Using GPAW with PW91, we calculated the minimum direct gaps of 14 crystals of space group P4mm. Here are the numbers. Before these calculations, all structures were relaxed with PBEsol. The mean atomic mass is not a calculated result. It follows directly from the formula.

```
crystal,minimum direct gap (eV),mean atomic mass (u)
Na2Mg2CS,0.917,23.1
SrCaTi2O6,2.481,31.9
BaCaTi2O6,2.344,36.9
SrTi2SnO6,2.181,39.8
TaNb2VO10,0.235,41.3
BaSrTi2O6,2.282,41.7
TaNb2SbO10,1.117,46.3
Na4Mn4As3P,0.317,47.3
SrTi2PbO6,2.433,48.7
Ta3NbO10,1.329,56.8
Ta3SbO10,1.704,58.9
PbTiO3,2.223,60.6
SnPbO3,2.235,74.8
ZrHfPb2O6,2.455,78.0
```

Looking at the minimum direct gap, SrCaTi2O6 comes out on top with 2.481 eV, and TaNb2VO10 comes last with 0.235 eV. We see no clear link between the mean atomic mass and the minimum direct gap for these crystals. TaNb2VO10 and BaSrTi2O6 have nearly the same mean atomic mass (41.3 u and 41.7 u), but clearly different minimum direct gaps: 0.235 eV for TaNb2VO10 and 2.282 eV for BaSrTi2O6. The 3 crystals that contain niobium have a mean minimum direct gap of 0.894 eV, compared with 1.961 eV for the others.